### Results for crystals that contain nitrogen: density and mean nearest-neighbour distance

I computed the density and mean nearest-neighbour distance for 11 crystals that contain nitrogen with PBEsol, using VASP, and collect the results in the following table.

```
crystal           density (g/cm³)  mean nearest-neighbour distance (Å)
Lu2InN3 (P-3m1)            10.839                                2.338
Na3LiGe8N12 (Cm)            4.756                                1.901
Sc5In2N7 (Immm)             5.648                                2.230
ZrNi2GeN4 (Cm)              4.636                                1.857
Zr2TiN3 (I4/mmm)            6.787                                2.173
Al3In2N5 (R3m)              5.099                                1.932
Mo2SiN (P4/mmm)             7.688                                2.325
Nb2CN (P4/nmm)              8.177                                2.198
ZnGeN2 (Pmn2_1)             5.980                                1.864
Ta2Nb3N5 (C2/m)            11.221                                2.161
VN (P6_3/mmc)               6.415                                2.042
```

In most cases, the crystal with the larger mean nearest-neighbour distance also has the higher density. One counterexample is Sc5In2N7 compared with Ta2Nb3N5. Its mean nearest-neighbour distance is larger (2.230 Å versus 2.161 Å), while its density is lower (5.648 g/cm³ versus 11.221 g/cm³). I average the density separately: 5.124 g/cm³ for the 3 crystals that contain germanium, and 7.734 g/cm³ for the rest. Nearly the same mean nearest-neighbour distance does not mean the same density here: Zr2TiN3 has 2.173 Å and 6.787 g/cm³, Ta2Nb3N5 has 2.161 Å and 11.221 g/cm³. The density ranges from 4.636 g/cm³ for ZrNi2GeN4 up to 11.221 g/cm³ for Ta2Nb3N5.